### Values of surface energy and density of states near the Fermi level in films that contain silicon

What follows is a table of surface energy and density of states near the Fermi level for 11 films that contain silicon, computed with WC in SIESTA 5.4.2.

| crystal | crystal structure | film | surface energy (J/m²) | DOS within 0.2 eV of the Fermi level (states/eV per atom) |
|---|---|---|---|---|
| Si2GeC(11-20) | P3m1 | 3.4 Å | 0.6 | 0.13 |
| Si7C(11-20) | P3m1 | 5.4 Å | 1.0 | 0.21 |
| Si3C(11-20) | R3m | 9.9 Å | 1.0 | 0.29 |
| NiPtSi2(010) | Pmn2_1 | 10.8 Å | 2.1 | 0.34 |
| PdPtSiGe(100) | Pmn2_1 | 7.2 Å | 1.6 | 0.39 |
| PdSi(001) | Pnma | 9.3 Å | 1.9 | 0.46 |
| ZrCuSiP(100) | P4/nmm | 7.1 Å | 2.1 | 0.48 |
| NiSi2P3(100) | Imm2 | 5.2 Å | 1.1 | 0.60 |
| TiPdSi2(010) | P2_1/m | 5.3 Å | 1.7 | 0.67 |
| TiSi(100) | Cmmm | 9.1 Å | 1.9 | 0.79 |
| CoNiSi2(010) | Pmn2_1 | 5.1 Å | 2.9 | 1.02 |

As a rough guide, the crystals whose surface energy is higher are mostly also the ones whose density of states near the Fermi level is higher. The tendency does not hold for NiPtSi2(010) and NiSi2P3(100). Although NiPtSi2(010) has a higher surface energy (2.1 J/m² against 1.1 J/m²), its density of states near the Fermi level (0.34 states/eV per atom) is lower than that of NiSi2P3(100) (0.60 states/eV per atom). The density of states near the Fermi level ranges from 0.13 states/eV per atom for Si2GeC(11-20) up to 1.02 states/eV per atom for CoNiSi2(010). The 3 crystals that contain carbon have a mean density of states near the Fermi level of 0.21 states/eV per atom, the others one of 0.59 states/eV per atom.